Crystals of the WC type and their lattice parameter c, density and volume per atom

What follows is a table of 13 crystals of the WC type with their lattice parameter c, density and volume per atom. None of the values is measured. All were calculated at the SevenNet-l3i5 level using SevenNet.

\begin{tabular}{lrrr}
\hline
crystal & c (Å) & density (g/cm³) & volume per atom (Å³) \\
\hline
CrC & 2.62 & 6.383 & 8.3 \\
MoN & 2.85 & 8.874 & 10.3 \\
MnCo & 4.07 & 9.144 & 10.3 \\
MoC & 2.83 & 8.546 & 10.5 \\
WC & 2.85 & 15.345 & 10.6 \\
BP & 2.54 & 3.193 & 10.9 \\
CoPd & 4.28 & 10.174 & 13.5 \\
LiRh & 4.38 & 6.718 & 13.6 \\
InN & 2.98 & 7.805 & 13.7 \\
LiPd & 4.18 & 6.609 & 14.2 \\
IrRu & 4.36 & 17.087 & 14.3 \\
SnC & 3.09 & 7.186 & 15.1 \\
AgMo & 4.96 & 10.179 & 16.6 \\
\hline
\end{tabular}

The volume per atom spans from 8.3 Å³ for CrC up to 16.6 Å³ for AgMo. On the whole, crystals with a larger lattice parameter c also have a larger volume per atom, though the pattern is not without exceptions. LiRh does not fit this tendency: its lattice parameter c is larger than that of SnC (4.38 Å against 3.09 Å), yet its volume per atom is smaller (13.6 Å³ against 15.1 Å³).